## Crystals of the WC type: computed density of states near the Fermi level, lattice parameter c and maximum atomic spin moment

We calculated density of states near the Fermi level, lattice parameter c and maximum atomic spin moment for 8 crystals of the WC type with PBEsol in the unnamed plane-wave code, and the results are collected in the table below.

| crystal | DOS within 0.2 eV of the Fermi level (states/eV per atom) | c (Å) | max. spin moment of an atom (μB) |
|---|---|---|---|
| ErTa | 3.577 | 5.169 | 2.5 |
| ErNb | 3.857 | 5.178 | 2.5 |
| ErHf | 3.891 | 5.233 | 2.5 |
| ErV | 3.500 | 4.866 | 2.4 |
| CoPd | 1.000 | 4.191 | 2.0 |
| CoPt | 0.971 | 4.210 | 1.9 |
| TiAu | 1.097 | 4.542 | 0.5 |
| AuIr | 1.372 | 4.709 | 0.3 |

In most cases a larger maximum atomic spin moment goes along with a higher density of states near the Fermi level. The trend breaks for CoPd and AuIr. With 2.0 μB against 0.3 μB, the maximum atomic spin moment of CoPd is larger, while its density of states near the Fermi level of 1.000 states/eV per atom is lower than the 1.372 states/eV per atom of AuIr. For maximum atomic spin moment, the mean is 2.5 μB across the 4 crystals that contain erbium and 1.2 μB across the others.